Calculated values of ionisation energy and minimum direct gap for films that contain oxygen

I computed the ionisation energy and minimum direct gap of 6 films that contain oxygen at the LDA level with the unnamed code, and the table below summarizes the values.

| crystal | crystal structure | film | ionisation energy (eV) | minimum direct gap (eV) |
|---|---|---|---|---|
| HfO2(100) | P4_2/nmc | 19.5 Å | 5.8 | 3.691 |
| CaMoO4(001) | I4_1/a | 13.8 Å | 7.6 | 3.301 |
| GeO2(0001) | P3_121 | 9.4 Å | 8.4 | 3.052 |
| ScInO3(0001) | R-3 | 18.9 Å | 6.5 | 3.047 |
| BaBiClO2(100) | Cmcm | 5.8 Å | 6.5 | 2.498 |
| Ga2O3(001) | C2/m | 16.8 Å | 7.1 | 1.293 |

The ionisation energy ranges from 5.8 eV for HfO2(100) to 8.4 eV for GeO2(0001). In this table I see no clear relation between the minimum direct gap and the ionisation energy.